Hafnium-doped crystals with their computed change in volume per atom, substitution energy, distance to the site's neighbours and density of states near the Fermi level

Listed are 13 hafnium-doped crystals together with their change in volume per atom, substitution energy, distance to the site's neighbours and density of states near the Fermi level. The numbers come from calculations with PBEsol, run in VASP 6.6.1.

| crystal | crystal structure | defect | change in volume (%) | substitution energy (eV) | mean distance to neighbours (Å) | DOS within 0.4 eV of the Fermi level (states/eV per atom) |
|---|---|---|---|---|---|---|
| TaAl3 | I4/mmm | Hf-doped, cell of 36 atoms | 0.88 | -0.3 | 2.8340 | 0.2 |
| ZrTiMoSi6 | P2 | Hf-doped, cell of 36 atoms | -0.26 | 0.1 | 2.7049 | 0.3 |
| NbB2 | P6/mmm | Hf-doped, +1.2% biaxial strain in the (0001) plane, cell of 24 atoms | 0.61 | -0.9 | 2.4481 | 0.3 |
| ZrTiH4 | C2/m | Hf-doped, cell of 24 atoms | -0.76 | 0.1 | 2.0043 | 0.3 |
| ZrWCO | R3m | Hf-doped, cell of 28 atoms | -0.06 | -0.1 | 2.1974 | 0.3 |
| ZnCu | R-3m | Hf-doped, +1.5% biaxial strain in the (111) plane, cell of 32 atoms | 1.30 | 0.6 | 2.6435 | 0.3 |
| Zr2InN | P6_3/mmc | Hf-doped, cell of 32 atoms | -0.24 | 0.1 | 2.2098 | 0.4 |
| LaAgPb5 | P4/mmm | Hf-doped, cell of 28 atoms | -1.46 | 2.9 | 3.3633 | 0.6 |
| Ti4Nb3Al9 | P4/mmm | Hf-doped, cell of 32 atoms | 1.01 | 0.3 | 2.8771 | 0.6 |
| TiTaAl2 | Cmmm | Hf-doped, cell of 36 atoms | 0.71 | -0.1 | 2.8664 | 0.6 |
| CaTaFe4 | F-43m | Hf-doped, cell of 24 atoms | 0.69 | -0.7 | 2.9118 | 0.8 |
| NbW2 | cubic Laves | Hf-doped, cell of 24 atoms | 0.52 | -1.0 | 3.1275 | 0.9 |
| YOs2 | P6_3/mmc | Hf-doped, cell of 36 atoms | -0.57 | -0.1 | 3.1033 | 0.9 |

The distance to the site's neighbours spans a range from 2.0043 Å for Hf-doped ZrTiH4 up to 3.3633 Å for Hf-doped LaAgPb5, which mark the smallest and largest values in the set. As a rough rule in this set, the higher the density of states near the Fermi level, the larger the distance to the site's neighbours, with some pairs breaking the pattern. Hf-doped Zr2InN runs against this trend. Its density of states near the Fermi level is higher than that of Hf-doped TaAl3 (0.4 states/eV per atom against 0.2 states/eV per atom), yet its distance to the site's neighbours is smaller (2.2098 Å against 2.8340 Å). Defect energies are given for neutral defects, with atoms exchanged with the pure elements.